### Calculated density of states near the Fermi level and substitution energy of boron-doped crystals that contain carbon

Calculations with PBEsol in GPAW gave the density of states near the Fermi level and substitution energy shown here for 7 boron-doped crystals that contain carbon.

| crystal | crystal structure | defect | DOS within 0.4 eV of the Fermi level (states/eV per atom) | substitution energy (eV) |
|---|---|---|---|---|
| Ge3C | P-4m2 | B-doped, cell of 32 atoms | 0.1 | -1.43 |
| Ge3Sn2C | P3m1 | B-doped, cell of 24 atoms | 0.1 | -1.37 |
| Si2GeC | Pmm2 | B-doped, cell of 32 atoms | 0.2 | -0.72 |
| Hf3Al2WC2 | P3m1 | B-doped, cell of 32 atoms | 0.4 | 0.21 |
| SiGe6C | P3m1 | B-doped, cell of 32 atoms | 0.1 | 0.24 |
| Nb4C3 | R-3m | B-doped, cell of 28 atoms | 0.4 | 0.41 |
| TaW3C4 | Pmm2 | B-doped, cell of 32 atoms | 0.4 | 1.10 |

Crystals with a higher substitution energy tend to have a higher density of states near the Fermi level. Against the trend, B-doped SiGe6C, although its substitution energy (0.24 eV) is higher than that of B-doped Si2GeC (-0.72 eV), has a density of states near the Fermi level of 0.1 states/eV per atom, which is lower than the 0.2 states/eV per atom of B-doped Si2GeC. Neutral defects only. The reference for exchanged atoms is the pure elements.